## Maximum atomic spin moment, substitution energy and distance to the site's neighbours calculated for ruthenium-doped crystals

Listed below are 16 ruthenium-doped crystals together with their maximum atomic spin moment, substitution energy and distance to the site's neighbours. Each value comes from a calculation with PBEsol in the unnamed code.

\begin{tabular}{lrrrrr}
\hline
crystal & crystal structure & defect & max. spin moment of an atom (μB) & substitution energy (eV) & mean distance to neighbours (Å) \\
\hline
TaCo2 & cubic Laves & Ru-doped, cell of 24 atoms & 0.4 & 0.3 & 2.41 \\
TiBr3 & – & Ru-doped, sheet, cell of 32 atoms & 0.8 & 3.2 & 2.50 \\
ZrTi2CrN4 & Cm & Ru-doped, cell of 32 atoms & 1.6 & 4.6 & 2.14 \\
MnFe2Si & Heusler & Ru-doped, cell of 32 atoms & 2.4 & 0.1 & 2.46 \\
TiFeO3 & R-3 & Ru-doped, cell of 40 atoms & 3.3 & 1.4 & 2.06 \\
FeGe & P2\_13 & Ru-doped, cell of 32 atoms & 1.2 & -0.1 & 2.68 \\
Fe2CoGe & F-43m & Ru-doped, cell of 32 atoms & 2.7 & 1.2 & 2.48 \\
LiLa2FeO6 & R-3 & Ru-doped, cell of 40 atoms & 2.2 & 1.1 & 1.93 \\
SrTiO3 & I4/mcm & Ru-doped, cell of 40 atoms & 1.1 & 6.8 & 1.96 \\
Fe2B & I4/mcm & Ru-doped, cell of 24 atoms & 1.8 & 0.6 & 2.49 \\
CoRh & WC type & Ru-doped, cell of 36 atoms & 2.0 & 0.0 & 2.61 \\
ZrO2 & P4\_2/nmc & Ru-doped, cell of 48 atoms & 1.2 & 9.1 & 1.96 \\
Fe3NiPdPt & Amm2 & Ru-doped, cell of 36 atoms & 2.9 & 0.7 & 2.63 \\
MgTa2O6 & P4\_2/mnm & Ru-doped, cell of 36 atoms & 1.6 & 7.5 & 1.95 \\
ZnS & P6\_3mc & Ru-doped, cell of 32 atoms & 1.1 & 3.5 & 2.30 \\
KNbO3 & Amm2 & Ru-doped, cell of 40 atoms & 1.4 & 6.9 & 1.97 \\
\hline
\end{tabular}

The distance to the site's neighbours ranges from 1.93 Å for Ru-doped LiLa2FeO6 to 2.68 Å for Ru-doped FeGe. In most cases, a higher substitution energy goes together with a smaller distance to the site's neighbours. One exception: Ru-doped ZrTi2CrN4 has a higher substitution energy than Ru-doped LiLa2FeO6 (4.6 eV against 1.1 eV), while the distance to the site's neighbours of Ru-doped ZrTi2CrN4 is larger (2.14 Å against 1.93 Å). The defects are neutral, and their energies are given for atoms exchanged with the pure elements.